Using PBE as implemented in Quantum ESPRESSO 7.5, we computed the work function and density of states at the Fermi level of 6 films that contain silicon. The table below summarizes these values.

\begin{tabular}{lrrrr}
\hline
crystal & crystal structure & film & work function (eV) & DOS at the Fermi level (states/eV per atom) \\
\hline
Si9Pb(11-20) & R3m & 7.9 Å & 4.6 & 0.26 \\
Ni2PtRuSi2Ge2(010) & – & 12 Å, Ru at the surface & 4.4 & 0.49 \\
NiPtSi2(010) & Pmc2\_1 & 17.6 Å & 4.7 & 0.50 \\
CoSi2(111) & fluorite & 18.6 Å & 5.1 & 0.50 \\
Ni2PdPtSi2Ge2(010) & – & 12 Å, Pd at the surface & 4.3 & 0.51 \\
NiPtSiGe(010) & – & 12 Å, Pt at the surface & 4.7 & 0.53 \\
\hline
\end{tabular}

Among these crystals, NiPtSiGe(010) has the highest density of states at the Fermi level at 0.53 states/eV per atom, while Si9Pb(11-20) has the lowest at 0.26 states/eV per atom. The data give no clear sign that the density of states at the Fermi level depends on the work function in this set. The mean density of states at the Fermi level is 0.51 states/eV per atom among the 3 crystals that contain germanium and 0.42 states/eV per atom among the rest.